The table lists density of states near the Fermi level and maximum atomic spin moment for 16 point defects in crystals that contain titanium, all computed with r2SCAN in the unnamed code. The crystal structures used here were relaxed with PBEsol first.

```
crystal       crystal structure                                                                defect  DOS within 0.4 eV of the Fermi level (states/eV per atom)  max. spin moment of an atom (μB)
Ti3NbCN3                    R3m                                            Mn-doped, cell of 32 atoms                                                        0.4                             3.631
Sr2TiMoO6                  I4/m                                            Fe-doped, cell of 40 atoms                                                        0.3                             3.625
TiNbCN                      R3m                                            Mn-doped, cell of 28 atoms                                                        0.4                             2.569
ZrTi2Cr2N5                  R3m                                            Ni-doped, cell of 40 atoms                                                        0.3                             2.317
Ti2Al3Co3                   R3m                                                              16.7% Cd                                                        0.9                             2.160
TiNbCo4                   F-43m                                   Co-on-Nb antisite, cell of 24 atoms                                                        1.1                             1.784
Ti5VO10                    Amm2                                                                  5% N                                                        0.4                             1.693
ZrHfTiN3                   P3m1                                             V-doped, cell of 24 atoms                                                        0.3                             1.662
HfTi3CN3                    R3m   V-doped, +4.5% biaxial strain in the (0001) plane, cell of 32 atoms                                                        0.3                             1.599
TiAs                  NiAs type  Co-doped, −0.8% biaxial strain in the (0001) plane, cell of 36 atoms                                                        0.7                             1.545
Zr2HfTi2NbN6               Amm2                                             V-doped, cell of 24 atoms                                                        0.4                             1.461
Ti5In2CoN2               I4/mmm                                                                20% Zr                                                        0.7                             1.389
TiBe3                      R-3m                                                               11.1% V                                                        0.3                             1.279
TiNiBi2Se6                   R3                            Bi vacancy (site 2 of 2), cell of 29 atoms                                                        0.4                             1.268
TiAlO3                      R3c                                          Ti vacancy, cell of 39 atoms                                                        0.2                             0.493
TiCdNi                    P-62m                                          Ti vacancy, cell of 26 atoms                                                        0.8                             0.475
```

The maximum atomic spin moment ranges from 0.475 μB for the Ti vacancy in TiCdNi to 3.631 μB for Mn-doped Ti3NbCN3. There is no clear relation between the density of states near the Fermi level and the maximum atomic spin moment in this table. Split the table: the 3 crystals that contain carbon average 2.600 μB in maximum atomic spin moment, the others 1.627 μB.